## Calculated mean nearest-neighbour distance and surface energy of films that contain carbon

For 12 films that contain carbon, the mean nearest-neighbour distance and surface energy listed here come from calculations with PET-OMAD-S, carried out in UPET 0.3.1.

| crystal | crystal structure | film | mean nearest-neighbour distance (Å) | surface energy (J/m²) |
|---|---|---|---|---|
| Y2C(11-20) | R-3m | 3.6 Å | 2.22 | 1.00 |
| Hf4CN2(100) | I-4m2 | 4.5 Å | 2.19 | 1.68 |
| Si3Ge2C(11-20) | P3m1 | 7.3 Å | 2.14 | 0.75 |
| HfNbCN(11-20) | R3m | 6.4 Å | 2.10 | 3.09 |
| Nb2CN(100) | Imm2 | 7.6 Å | 2.09 | 3.11 |
| TiNbCN(11-20) | R3m | 4.6 Å | 2.08 | 3.26 |
| HfTa4C5(100) | C2/m | 4.6 Å | 2.06 | 4.07 |
| Hf5C2N3(100) | R-3m | 5.6 Å | 2.05 | 3.66 |
| V2C(010) | Pbcn | 11.4 Å | 1.97 | 3.47 |
| LaCO(010) | C2/m | 7.9 Å | 1.96 | 0.65 |
| SiSnC2(11-20) | P3m1 | 5.0 Å | 1.89 | 1.86 |
| Li2CO3(001) | C2/c | 8.4 Å | 1.48 | 0.20 |

Comparing the mean nearest-neighbour distance with the surface energy reveals no obvious pattern among these crystals. The largest mean nearest-neighbour distance in the table belongs to Y2C(11-20), at 2.22 Å, while Li2CO3(001) sits at the other end with 1.48 Å.